Crystals that contain lithium: formation energy and volume per atom

I calculated the formation energy and volume per atom of 13 crystals that contain lithium with LDA, using Quantum ESPRESSO 7.5, and the values are collected in the table below.

| crystal | structure | formation energy (eV/atom) | volume per atom (Å³) |
|---|---|---|---|
| Li2TiMoO6 | R-3 | -2.69 | 9.6 |
| LiNbO3 | R-3c | -2.88 | 10.3 |
| LiNbFeO4 | Imma | -2.31 | 10.7 |
| LiNbO3 | C2/m | -2.85 | 11.4 |
| LiBiO3 | R-3c | -1.45 | 11.6 |
| LiGa2Pt | Heusler | -0.66 | 13.6 |
| Li4Zn4As3P | P-43m | -0.54 | 15.8 |
| LiBrF | I4/mmm | -1.92 | 16.1 |
| Li2TaSe2 | P-4m2 | -0.48 | 19.1 |
| LiBr2F | P4/mmm | -1.36 | 20.1 |
| LiAlPBr | R3m | -0.31 | 22.6 |
| LiLa | CsCl type | 0.18 | 26.3 |
| Cs2LiSbBr6 | P4/mmm | -1.55 | 32.1 |

Cs2LiSbBr6 comes out on top in volume per atom at 32.1 Å³, while Li2TiMoO6 sits at the bottom with 9.6 Å³. There is a loose tendency for crystals with a larger volume per atom to have a higher formation energy too.

I'd point out Cs2LiSbBr6 and Li4Zn4As3P as a counterexample. Cs2LiSbBr6 has a volume per atom of 32.1 Å³ and Li4Zn4As3P one of 15.8 Å³, while their formation energies are -1.55 eV/atom and -0.54 eV/atom, so the formation energy of Cs2LiSbBr6 is lower. I averaged the volume per atom separately: 10.7 Å³ for the 5 crystals that contain oxygen, and 20.7 Å³ for the rest.